### Crystals of space group R32: volume per atom, electronic permittivity and birefringence

Here we compare 6 crystals of space group R32 by their volume per atom, electronic permittivity and birefringence. All values come from calculations with PBEsol in VASP.

```
crystal	volume per atom (Å³)	electronic relative permittivity	birefringence, extraordinary less ordinary index
KMg2BO3F2	16.451	2.02	-0.08
SiO2	16.182	2.12	0.02
GeO2	18.925	2.46	0.04
YAlO3	11.312	3.97	-0.08
MgSnO3	11.314	3.98	0.01
LaYAl2O6	10.459	4.50	-0.04
```

As a rule, the electronic permittivity is lower where the volume per atom is larger. Compare GeO2 with KMg2BO3F2: the volume per atom is 18.925 Å³ for GeO2 and 16.451 Å³ for KMg2BO3F2, while the electronic permittivity is 2.46 and 2.02. So the crystal with the larger volume per atom here has the higher electronic permittivity. The smallest volume per atom belongs to LaYAl2O6 (10.459 Å³), the largest volume per atom to GeO2 (18.925 Å³).